# Table of Poisson's ratio, band gap, linear thermal expansion coefficient at 300 K and bulk modulus: crystals of space group Fm-3m

Here we compare 9 crystals of space group Fm-3m by their Poisson's ratio, band gap, linear thermal expansion coefficient at 300 K and bulk modulus. The values are not measured but calculated, with PBEsol in Quantum ESPRESSO 7.5.

```
crystal   Poisson's ratio  band gap (eV)  linear thermal expansion at 300 K (×10⁻⁶/K)  bulk modulus (GPa)
Ba2RuH6            0.2968           1.77                                         15.3                  45
Li3Sb              0.1778           0.72                                         32.1                  34
VMo3               0.3138           0.00                                          5.1                 264
Cs2NaYF6           0.2705           7.08                                         32.2                  36
Sc6In2CN           0.1817           0.00                                          8.1                 110
Mg2RuH6            0.2174           2.98                                         21.2                  80
Sr2RuH6            0.2368           2.13                                         15.6                  52
Ta3Au              0.3761           0.00                                          7.2                 216
AlCu3              0.3839           0.00                                         16.7                 157
```

The linear thermal expansion coefficient at 300 K ranges from 5.1 ×10⁻⁶/K for VMo3 to 32.2 ×10⁻⁶/K for Cs2NaYF6. By and large, the linear thermal expansion coefficient at 300 K falls as the bulk modulus rises in this table, so that a higher bulk modulus usually means a smaller linear thermal expansion coefficient at 300 K. An exception is Mg2RuH6: its bulk modulus is higher than that of Ba2RuH6 (80 GPa against 45 GPa), yet its linear thermal expansion coefficient at 300 K is larger (21.2 ×10⁻⁶/K against 15.3 ×10⁻⁶/K).